Computed effective electron mass and band gap for crystals of space group Amm2

Below are 12 crystals of space group Amm2 with their effective electron mass and band gap. The values come from calculations with PBE, run in GPAW 26.7.0. The mean atomic mass is not a calculated result. It follows from the formula.

| crystal | mean atomic mass (u) | electron mass (mₑ) | band gap (eV) |
|---|---|---|---|
| MgCd3Se4 | 85 | 0.093 | 0.899 |
| Al2GaIn5P8 | 59 | 0.096 | 1.067 |
| SrSn2PbO6 | 63 | 0.232 | 1.379 |
| CaZn3O4 | 38 | 0.234 | 1.245 |
| Ag4SeS | 90 | 0.266 | 0.656 |
| ZrHfPb2O6 | 78 | 0.347 | 2.650 |
| PbZrO3 | 69 | 0.358 | 2.664 |
| NaYZr2O6 | 39 | 0.495 | 3.453 |
| Zr3GeO8 | 40 | 0.745 | 2.435 |
| Zr2HfSiO8 | 43 | 0.777 | 3.539 |
| ZrHf2SiO8 | 50 | 1.114 | 3.605 |
| KTi2BiO6 | 44 | 2.570 | 2.560 |

The effective electron mass ranges from 0.093 mₑ for MgCd3Se4 to 2.570 mₑ for KTi2BiO6. In general, the larger the band gap, the larger the effective electron mass. NaYZr2O6 and KTi2BiO6 go against this. The band gap of NaYZr2O6 is larger, 3.453 eV against 2.560 eV. Yet its effective electron mass is smaller, 0.495 mₑ against 2.570 mₑ.

Whether every crystal here can be made is not shown by such calculations. Some exist only on paper.